The minimum direct gap, effective hole mass and ionisation energy of single layers

The following table gathers the minimum direct gap, effective hole mass and ionisation energy of 9 single layers. All values come from calculations with PBEsol, carried out in GPAW 26.7.0 with local orbitals.

| crystal | minimum direct gap (eV) | hole mass (mₑ) | ionisation energy (eV) |
|---|---|---|---|
| Bi5SbSe9 | 0.955 | 0.77 | 5.55 |
| Sn3Se2S4 | 0.989 | 0.40 | 6.08 |
| Sb4Se5S | 1.103 | 0.74 | 5.56 |
| W2MoTe6 | 1.149 | 0.48 | 4.70 |
| NbAgCl6 | 1.304 | 1.47 | 6.41 |
| SnS | 1.326 | 0.16 | 4.49 |
| GeS | 1.446 | 0.20 | 4.73 |
| PbS | 1.565 | 0.16 | 4.42 |
| W2MoSe6 | 1.604 | 0.50 | 5.18 |

In most cases, a crystal with a larger effective hole mass also has a higher ionisation energy, though this should be read as a tendency rather than a strict rule. Looking closely, Bi5SbSe9 and Sn3Se2S4 do not fit the pattern. The effective hole mass is 0.77 mₑ for Bi5SbSe9 and 0.40 mₑ for Sn3Se2S4, while the ionisation energy is 5.55 eV for Bi5SbSe9 and 6.08 eV for Sn3Se2S4, so the ionisation energy of Bi5SbSe9 is lower. Splitting the table into the 5 crystals that contain sulfur and those that do not, we find mean values of the effective hole mass of 0.33 mₑ and 0.80 mₑ respectively.